## Computed maximum atomic spin moment, gap between filled and empty levels and distance to the site's neighbours for point defects in crystals that contain sulfur

For 6 point defects in crystals that contain sulfur, the maximum atomic spin moment, gap between filled and empty levels and distance to the site's neighbours given below were calculated at the PBEsol level using VASP.

| crystal | crystal structure | defect | max. spin moment of an atom (μB) | gap between filled and empty levels (eV) | mean distance to neighbours (Å) |
|---|---|---|---|---|---|
| Zn3SO6 | R3 | Al-doped, cell of 40 atoms | 0.181 | 0.11 | 1.9501 |
| Al2SeS | – | As-doped, sheet, cell of 36 atoms | 0.230 | 0.40 | 2.3856 |
| Mg2SeS | P-4m2 | As-doped, cell of 32 atoms | 0.288 | 0.00 | 2.5879 |
| VAg3Se3S | R3m | Cl-doped, cell of 32 atoms | 1.033 | 0.00 | 2.6200 |
| Zn4SeS3 | Pm | 6.25% In | 0.239 | 0.00 | 2.6291 |
| ScSbS3 | – | 14.3% Pb, sheet | 0.122 | 0.07 | 2.8358 |

Crystals with a larger gap between filled and empty levels tend to have a smaller maximum atomic spin moment. The tendency does not hold for As-doped Al2SeS and ScSbS3 with 14.3% Pb. Although As-doped Al2SeS has a larger gap between filled and empty levels (0.40 eV, against 0.07 eV for ScSbS3 with 14.3% Pb), its maximum atomic spin moment of 0.230 μB is larger than the 0.122 μB of ScSbS3 with 14.3% Pb.